Given below are gap between filled and empty levels and outward shift of the neighbours of 17 oxygen vacancies, as calculated with r2SCAN using VASP 6.6.1.

```
crystal   crystal structure                                               defect  gap between filled and empty levels (eV)  mean outward shift of neighbours (Å)
K2MoO4               spinel                          O vacancy, cell of 27 atoms                                       2.0                                  0.28
HfTiO4               P2_1/m  O vacancy (next to 2 Hf and 1 Ti), cell of 23 atoms                                       0.9                                 −0.04
LiGaSiO4               C2/m            O vacancy (4-fold site), cell of 27 atoms                                       3.2                                 −0.16
CdH2O2                    –                   O vacancy, sheet, cell of 34 atoms                                       3.1                                 −1.22
TiVO3                   R3c                          O vacancy, cell of 39 atoms                                       0.5                                 −0.03
ZrSn3O8                Immm            O vacancy (site 3 of 3), cell of 23 atoms                                       1.5                                 −0.04
Mg3Zn5O8                 Pm            O vacancy (site 3 of 8), cell of 31 atoms                                       1.5                                 −0.07
LiBO2                P2_1/c            O vacancy (3-fold site), cell of 31 atoms                                       4.2                                 −0.30
Mg2ZnO3              P2_1/m  O vacancy (next to 5 Mg and 1 Zn), cell of 23 atoms                                       2.6                                 −0.02
Fe3PO7                  R3m            O vacancy (3-fold site), cell of 32 atoms                                       0.0                                  0.10
ZnCdO2                 P3m1            O vacancy (site 4 of 6), cell of 35 atoms                                       0.1                                 −0.11
BiSbO4                 C2/c            O vacancy (3-fold site), cell of 35 atoms                                       2.3                                  0.11
SrZrTeO6               P312                          O vacancy, cell of 26 atoms                                       2.6                                  0.07
PdO                P4_2/mmc                          O vacancy, cell of 31 atoms                                       0.0                                 −0.17
Sr2PdO3                Immm           O vacancy (next to 2 Pd), cell of 29 atoms                                       0.6                                 −0.28
CrGaO3                  R3c                          O vacancy, cell of 39 atoms                                       1.2                                 −0.08
SiGe3O8                Immm            O vacancy (site 1 of 3), cell of 35 atoms                                       2.4                                 −0.05
```

Knowing the gap between filled and empty levels of a crystal here says little about its outward shift of the neighbours.